The table below lists the distance to the site's neighbours, density of states near the Fermi level and change in volume per atom of 11 point defects in crystals that contain oxygen, all calculated with r2SCAN in VASP 6.6.1.

```
crystal  crystal structure                      defect  mean distance to neighbours (Å)  DOS within 0.4 eV of the Fermi level (states/eV per atom)  change in volume (%)
BaBiO3                C2/m                     8.33% C                            2.206                                                        0.2                -0.083
NbPbO3    cubic perovskite                      25% In                            2.912                                                        0.3                -0.401
WO2                 rutile                     6.25% N                            1.942                                                        0.3                 0.812
Ti2O3                 R-3c                     16.7% F                            2.263                                                        0.4                 2.053
RuWO4                 Cmmm                       25% P                            2.336                                                        0.4                23.296
CoPtO2                R-3m  Se-doped, cell of 28 atoms                            2.023                                                        0.4                 3.856
AgO               P4_2/mmc                     12.5% N                            2.098                                                        0.4                -1.014
InAuO2                R-3m                       25% N                            2.141                                                        0.5                -0.028
IrO2              P4_2/mnm  Sc-doped, cell of 24 atoms                            2.056                                                        0.5                 1.518
CsOs2O6              Fd-3m  Cl-doped, cell of 36 atoms                            2.446                                                        0.5                 2.364
RuO2                rutile                      25% Zr                            2.085                                                        0.6                 6.185
```

As for the distance to the site's neighbours, the two ends of the range are marked by NbPbO3 with 25% In with 2.912 Å and by WO2 with 6.25% N with 1.942 Å. For this set of crystals, the distance to the site's neighbours neither rises nor falls in any recognisable way with the density of states near the Fermi level.